Calculated values of mean nearest-neighbour distance and minimum direct gap are tabulated for 6 crystals of space group P3m1 that contain phosphorus. The method is PBE+D3(BJ) and the program SIESTA 5.4.2. The mean atomic mass column is obtained from the formula, not from the calculations.

```
crystal     mean nearest-neighbour distance (Å)  mean atomic mass (u)  minimum direct gap (eV)
AlIn3As3P                                  2.54                  78.4                      0.3
MgCd2AsP                                   2.70                  71.0                      0.3
GaInP2                                     2.44                  61.6                      0.7
Ga2AsP                                     2.40                  61.3                      0.9
AlGa3In2P6                                 2.40                  54.3                      0.9
GaAlP2                                     2.37                  39.7                      1.7
```

Crystals with a larger minimum direct gap mostly have a smaller mean nearest-neighbour distance.